The table lists the minimum direct gap and effective hole mass of 21 crystals that contain tin, all calculated with r2SCAN in VASP.

| crystal | minimum direct gap (eV) | hole mass (mₑ) |
|---|---|---|
| Si5GeSn2 (Cmm2) | 0.39 | 0.2 |
| Si5Ge6Sn (Pm) | 0.54 | 0.1 |
| Si5Ge3Sn2 (Cm) | 0.56 | 0.1 |
| Ge5SnTeSe5 (P3m1) | 0.61 | 0.5 |
| InSnPS6 (R3) | 1.15 | 0.7 |
| Si13Sn (R3) | 1.64 | 0.2 |
| SnSe2 (I-42d) | 1.68 | 0.5 |
| HfGeSn2N4 (Cm) | 1.85 | 0.5 |
| SiSn3O8 (R-3) | 2.12 | 2.2 |
| ZrTiSnPbO6 (Imm2) | 2.51 | 0.6 |
| Hf3SnPb2O9 (P4/mmm) | 2.58 | 0.5 |
| WSiSn2O8 (R3m) | 2.63 | 3.3 |
| Zr3SnPb2O9 (P-3m1) | 2.63 | 0.5 |
| ZrSn2Pb3O9 (Pmm2) | 2.75 | 0.8 |
| Si2SnN4 (P2_1/m) | 2.84 | 1.3 |
| Zr2SiSnO8 (Imm2) | 3.10 | 1.7 |
| TiSnPb2O6 (R3m) | 3.13 | 0.8 |
| Si2GeSnO8 (C2/m) | 3.45 | 1.3 |
| Sr3Sn2O7 (I4/mmm) | 3.46 | 1.3 |
| Si5SnN8 (Pm) | 3.72 | 1.2 |
| Si2GeSnO8 (C2) | 4.11 | 3.4 |

Where the effective hole mass is larger, the minimum direct gap is usually larger too. Compare SiSn3O8 and TiSnPb2O6. Although the effective hole mass of SiSn3O8 is larger (2.2 mₑ against 0.8 mₑ), its minimum direct gap (2.12 eV) is smaller than the 3.13 eV of TiSnPb2O6. The 11 crystals that contain oxygen have a mean minimum direct gap of 2.95 eV, the others one of 1.50 eV. It remains open from calculations of this kind whether all these crystals can be made, since some exist only on paper.